Using Elk 10.4.9, the minimum direct gap and effective hole mass of 14 crystals of three elements were calculated with LDA. The results are tabulated below. Structural relaxation had been carried out separately, with PBEsol, prior to these calculations. The mean atomic mass is not a calculated result. It follows directly from the chemical formula.

| crystal | minimum direct gap (eV) | mean atomic mass (u) | hole mass (mₑ) |
|---|---|---|---|
| Cu2BrCl (P3m1) | 0.44 | 61 | 0.5 |
| TiAl2Ru (F-43m) | 0.45 | 51 | 0.6 |
| ScAlAs2 (P-4m2) | 1.15 | 55 | 0.8 |
| TiNiSi (half-Heusler) | 1.25 | 45 | 1.2 |
| TiNiGe (half-Heusler) | 1.35 | 60 | 0.9 |
| AlInP2 (R3m) | 1.43 | 51 | 0.2 |
| RbBr2F (P4/mmm) | 1.45 | 66 | 1.6 |
| TiPdGe (half-Heusler) | 1.50 | 76 | 0.8 |
| Mg3SeS2 (P-6m2) | 2.02 | 36 | 0.5 |
| Al2AsP (R3m) | 2.09 | 40 | 0.3 |
| ScInN2 (R-3m) | 2.54 | 47 | 0.4 |
| CsPbF3 (cubic perovskite) | 2.55 | 79 | 0.3 |
| MgGeN2 (R-3m) | 2.71 | 31 | 0.7 |
| SrHF (half-Heusler) | 4.36 | 36 | 5.3 |

- The largest effective hole mass in the table is found for SrHF (5.3 mₑ), the smallest for AlInP2 (0.2 mₑ).
- Within this set, the minimum direct gap and the effective hole mass vary without a clear connection.
- A mean effective hole mass of 2.4 mₑ is found for the 3 crystals that contain fluorine. For the others, the mean is 0.6 mₑ.